# Calculated minimum optical phonon frequency and formation energy of crystals of three elements

The following table holds results for 13 crystals of three elements, namely their minimum optical phonon frequency and formation energy. These were computed with PET-OMAD-S in UPET 0.3.1.

| crystal | min. optical phonon at Γ (cm⁻¹) | formation energy (eV/atom) |
|---|---|---|
| SiTeH2 (P4/mmm) | -50.40 | 0.22 |
| La2PN (R-3m) | -67.04 | -1.28 |
| LuAlSn (Imma) | -66.45 | -0.40 |
| HfTa3Si4 (Pmmm) | -88.78 | -0.35 |
| GaSbAs2 (Pm) | 21.61 | 0.01 |
| LiMg4As3 (P-6m2) | -282.35 | -0.38 |
| Nb5Al2C3 (R-3m) | 70.99 | -0.59 |
| SrAs2C (R-3m) | 68.52 | 0.28 |
| ZnHg2Te3 (I-4m2) | 19.32 | -0.22 |
| Nb2AsP (Pmm2) | 72.31 | -0.91 |
| V6SiGe (P-6m2) | -105.78 | -0.29 |
| TaMo3N4 (P2/m) | -149.71 | -0.76 |
| Cd8TeSe7 (C2/m) | 24.63 | -0.44 |

For these crystals, the minimum optical phonon frequency does not follow the formation energy in any clear way. Looking at the formation energy column, SrAs2C comes out on top with 0.28 eV/atom and La2PN at the bottom with -1.28 eV/atom. In the phonon table, a negative frequency stands for an imaginary one. An imaginary frequency means that the structure is not stable in this form.